### Crystals that contain fluorine compared by volume per atom, shear modulus and transverse speed of sound

This table holds 10 crystals that contain fluorine. Each row gives the volume per atom, shear modulus and transverse speed of sound, calculated with SevenNet-0 in SevenNet.

| crystal | volume per atom (Å³) | shear modulus (GPa) | transverse speed of sound (km/s) |
|---|---|---|---|
| Ti2INF2 (Pmmm) | 15.8 | 49.23 | 3.196 |
| NaNiF3 (cubic perovskite) | 12.8 | 31.40 | 2.951 |
| MnZnCo2F8 (Pm) | 12.6 | 25.87 | 2.457 |
| Sr2NF (R-3m) | 19.4 | 26.33 | 2.429 |
| Sr3PbF8 (Pm-3m) | 17.0 | 28.41 | 2.372 |
| ThK2F6 (P-62m) | 16.5 | 17.35 | 1.915 |
| ThRb2F6 (P-62m) | 18.1 | 17.12 | 1.803 |
| Cu2PF (P-4m2) | 13.3 | 16.73 | 1.742 |
| CdSnF4 (R-3m) | 15.2 | 15.95 | 1.689 |
| Pb2ClF3 (R3m) | 21.7 | 13.16 | 1.428 |

The transverse speed of sound of Ti2INF2 is 3.196 km/s. This is the highest value here. The lowest value belongs to Pb2ClF3, at 1.428 km/s. Crystals with a higher shear modulus mostly have a higher transverse speed of sound as well. An exception is Sr3PbF8 against MnZnCo2F8. Its shear modulus is higher (28.41 GPa against 25.87 GPa), yet its transverse speed of sound is lower (2.372 km/s against 2.457 km/s).